### Computed mean nearest-neighbour distance, maximum zone-centre phonon frequency without LO shift and minimum optical phonon frequency for crystals that contain silicon

For 8 crystals that contain silicon, the table gives the mean nearest-neighbour distance, maximum zone-centre phonon frequency without LO shift and minimum optical phonon frequency. These are calculated values, obtained with rev-vdW-DF2 in CP2K. Unlike the other columns, the mean atomic mass is taken from the formula rather than calculated.

```
crystal               mean nearest-neighbour distance (Å)  max. phonon at Γ, no LO shift (cm⁻¹)  min. optical phonon at Γ (cm⁻¹)  mean atomic mass (u)
SiSn (wurtzite)                                      2.63                                334.73                             48.3                    73
Ta2Si (antifluorite)                                 2.61                                358.76                            116.3                   130
SiGe3 (P-4m2)                                        2.45                                382.22                             82.2                    61
TiNbW2Si4 (Pmm2)                                     2.60                                416.67                             49.7                    78
Si2GeSn (Pmm2)                                       2.48                                430.62                             74.8                    62
Si3Sn4C (Pm)                                         2.32                                713.34                             33.4                    71
SiO2 (I4/mcm)                                        1.67                               1008.00                            256.2                    20
SiTeH2 (P4/mmm)                                      1.97                               1152.55                             39.4                    39
```

Of all the crystals listed, SiSn has the largest mean nearest-neighbour distance (2.63 Å) and SiO2 the smallest (1.67 Å). In general, crystals with a larger mean nearest-neighbour distance have a lower maximum zone-centre phonon frequency without LO shift, although the relation is only approximate. The trend does not hold for TiNbW2Si4 and SiGe3. With 2.60 Å against 2.45 Å, TiNbW2Si4 has the larger mean nearest-neighbour distance, and still its maximum zone-centre phonon frequency without LO shift, at 416.67 cm⁻¹, is higher than that of SiGe3, at 382.22 cm⁻¹.